### Table of effective electron mass and effective hole mass for crystals that contain arsenic

The following table holds calculated values. It gives the effective electron mass and effective hole mass for 11 crystals that contain arsenic. The calculations used LAK in VASP. The crystal structures had been relaxed beforehand with a different method, PBE. The mean atomic mass is not a result of the calculations. It follows from the formula of each crystal.

| crystal | electron mass (mₑ) | hole mass (mₑ) | mean atomic mass (u) |
|---|---|---|---|
| NbTl6AsSe8 (P-43m) | 0.452 | 1.14 | 127 |
| Al5AsP4 (R3m) | 0.355 | 0.41 | 33 |
| Cu4SnAs10 (R3m) | 0.181 | 0.28 | 75 |
| CaIn2AsP (P6_3mc) | 0.248 | 0.18 | 75 |
| AlGaSbAs (Pm) | 0.075 | 0.15 | 73 |
| Al2Ga2InAs5 (Cm) | 0.090 | 0.21 | 68 |
| Al2In2Sb2AsP (Pmm2) | 0.107 | 0.16 | 79 |
| Al2InSbAs2 (Cm) | 0.103 | 0.20 | 73 |
| AlGaIn3As5 (Cm) | 0.055 | 0.13 | 82 |
| Al2In2SbAs2P (P1) | 0.106 | 0.22 | 73 |
| Mg2Ge2As3P (C2) | 0.143 | 0.25 | 56 |

Among these crystals, the effective hole mass is largest for NbTl6AsSe8 (1.14 mₑ). It is smallest for AlGaIn3As5 (0.13 mₑ). In most cases, the crystal with the larger effective electron mass also has the larger effective hole mass.

CaIn2AsP and Al2In2SbAs2P go against this tendency. The effective electron mass of CaIn2AsP is larger, at 0.248 mₑ against 0.106 mₑ. Yet its effective hole mass is smaller, at 0.18 mₑ against 0.22 mₑ. The mean effective hole mass is 0.18 mₑ for the 6 crystals that contain indium. It is 0.45 mₑ for all other crystals.

These results say nothing about whether each crystal can be made. Some are known only from calculations.